Calculated values of the mean nearest-neighbour distance and density follow for 12 crystals of space group Cc that contain antimony. The method is r2SCAN, and the program is VASP. Unlike the other columns, the mean atomic mass is fixed by the chemical formula.

```
crystal    mean atomic mass (u)  mean nearest-neighbour distance (Å)  density (g/cm³)
ZnSnSbP                   84.21                                 2.49              5.2
AgHgSbS3                  87.73                                 2.44              6.0
Al3Sb2As                  66.56                                 2.54              4.1
Al3GaSb4                  79.71                                 2.67              4.5
BiSbN2O                   74.95                                 2.09              7.6
SbNO                      50.59                                 1.94              4.2
AlGaInSb3                 96.13                                 2.69              5.1
GaIn2Sb3                 110.77                                 2.71              5.6
Ga3Sb2N                   77.78                                 2.20              6.0
Al2GaSb3                  81.49                                 2.66              4.6
Sb2TeSeS                  96.43                                 2.59              4.8
AlGa2Sb3                  88.62                                 2.66              5.1
```

- Crystals with a larger mean nearest-neighbour distance mostly have a higher mean atomic mass as well.
- Compare Al3GaSb4 with AgHgSbS3: the mean nearest-neighbour distance is 2.67 Å and 2.44 Å, so Al3GaSb4 has the larger mean nearest-neighbour distance. The mean atomic mass of Al3GaSb4 (79.71 u) is nevertheless lower than that of AgHgSbS3 (87.73 u).
- The same deviation also occurs for Al3Sb2As and Ga3Sb2N. With 2.54 Å, Al3Sb2As has the larger mean nearest-neighbour distance of the two (Ga3Sb2N: 2.20 Å), yet its mean atomic mass of 66.56 u is lower than the 77.78 u of Ga3Sb2N.